Table of change in volume per atom and distance to the site's neighbours: niobium-doped crystals

The table gives change in volume per atom and distance to the site's neighbours for 8 niobium-doped crystals, calculated with PET-OMat-S+D3(BJ) in UPET.

```
crystal	crystal structure	defect	change in volume (%)	mean distance to neighbours (Å)
ZrO2	P4_2/nmc	Nb-doped, cell of 24 atoms	-1.50	1.986
ZrTiO4	I-4m2	Nb-doped, −1% biaxial strain in the (001) plane, cell of 30 atoms	1.41	2.014
ZrHf3O8	Amm2	Nb-doped, cell of 24 atoms	-0.96	2.021
AlN	wurtzite	Nb-doped, cell of 48 atoms	1.27	2.028
ZnSnP2	I-42d	Nb-doped, cell of 32 atoms	-0.55	2.415
HfTiS4	P-3m1	Nb-doped, cell of 24 atoms	-0.15	2.480
ZrS2	CdI2 type	Nb-doped, cell of 27 atoms	-2.33	2.486
WMoSe4	P-6m2	Nb-doped, −1.2% biaxial strain in the (0001) plane, cell of 24 atoms	-0.04	2.558
```

Across these crystals, distance to the site's neighbours and change in volume per atom appear unrelated.